### Electron affinity, ionisation energy and minimum direct gap across films that contain aluminium

What follows is a table of 7 films that contain aluminium. The electron affinity, ionisation energy and minimum direct gap in it were calculated at the optB86b-vdW level with VASP 6.6.1. Before these calculations, the structures had been relaxed with a different method, PBE.

| crystal | crystal structure | film | electron affinity (eV) | ionisation energy (eV) | minimum direct gap (eV) |
|---|---|---|---|---|---|
| Al2InAs3(11-20) | P3m1 | 8.3 Å | 4.1 | 5.35 | 1.34 |
| ScAlAs2(11-20) | R-3m | 7.6 Å | 4.3 | 4.46 | 0.28 |
| MgAlInO4(11-20) | R3m | 8.3 Å | 4.2 | 5.90 | 1.76 |
| Al2InN3(11-20) | P3m1 | 9.8 Å | 4.3 | 5.41 | 1.10 |
| NbAlO4(010) | Cmmm | 9.9 Å | 5.8 | 7.25 | 1.44 |
| Al2O3(0001) | R-3c | 8.8 Å | 2.2 | 6.79 | 4.56 |
| AlBN2(11-20) | P3m1 | 8.6 Å | 2.7 | 5.33 | 2.60 |

Of all the entries, ScAlAs2(11-20) has the smallest minimum direct gap (0.28 eV), while Al2O3(0001) has the largest (4.56 eV). There is a general tendency for the minimum direct gap to be smaller when the electron affinity is larger, but it is a tendency, not a strict rule. NbAlO4(010) and ScAlAs2(11-20) go against the trend. The electron affinity is larger for NbAlO4(010) (5.8 eV versus 4.3 eV), but the minimum direct gap of NbAlO4(010) (1.44 eV) is larger than that of ScAlAs2(11-20) (0.28 eV). The mean minimum direct gap is 2.59 eV for the 3 crystals that contain oxygen and 1.33 eV for all the others.